This table gives calculated minimum direct gaps for 10 crystals of space group Cm. The method is r2SCAN, and the calculations were done in GPAW 26.7.0. The mean atomic mass is given for reference. It is derived from the formula, not computed.

```
crystal      mean atomic mass (u)  minimum direct gap (eV)
ZrTiSnPb3O9                 68.23                      3.3
LaAl2Bi5O12                 71.49                      3.1
Zn2Al3InO8                  32.47                      2.8
Y3AlN4                      43.72                      2.3
Cd2Bi2S4IBr                 97.78                      2.1
Cd5PbSe4S2                  95.77                      1.7
NaLiY2Te4                   89.77                      1.4
Zn2Cd2TeSe3                 90.01                      0.8
AlGa2In2As5                 77.07                      0.7
Ge3SnTe4                   105.88                      0.6
```

ZrTiSnPb3O9 has the largest minimum direct gap in the table, 3.3 eV. The smallest minimum direct gap belongs to Ge3SnTe4, at 0.6 eV. As a rule here, the mean atomic mass is lower in crystals whose minimum direct gap is larger. Compare Cd2Bi2S4IBr with AlGa2In2As5. With 2.1 eV against 0.7 eV, Cd2Bi2S4IBr has the larger minimum direct gap. Its mean atomic mass, however, is higher, at 97.78 u against 77.07 u. Likewise, ZrTiSnPb3O9 has a larger minimum direct gap than Zn2Al3InO8 (3.3 eV against 2.8 eV), while its mean atomic mass is higher (68.23 u against 32.47 u).